Mean nearest-neighbour distance and energy above the bulk of sheets that contain zinc

Calculated mean nearest-neighbour distance and energy above the bulk are tabulated for 9 sheets that contain zinc. Calculations were done with PBE+D3(BJ) in the unnamed code.

| crystal | form | mean nearest-neighbour distance (Å) | energy above the bulk (J/m²) |
|---|---|---|---|
| ZnIn2S4 | 2 layers | 2.4371 | 0.66 |
| ZnCd3Se4 | 5 layers | 2.6212 | 0.53 |
| ZnSiCS | 3 layers | 1.9538 | 0.51 |
| ZnSn3O4 | 3 layers | 2.0971 | 0.50 |
| ZnSnSe2 | single layer | 2.5636 | 0.36 |
| Zn2NCl | single layer | 2.0524 | 0.34 |
| ZnSn2O3 | single layer | 2.1025 | 0.34 |
| ZnCuAsBr | single layer | 2.4216 | 0.31 |
| ZnGa2S4 | 2 layers | 2.2838 | 0.30 |

In this table, the energy above the bulk does not follow the mean nearest-neighbour distance in any clear way. At 0.66 J/m², the energy above the bulk of ZnIn2S4 is the highest in the table. The lowest is that of ZnGa2S4, at 0.30 J/m².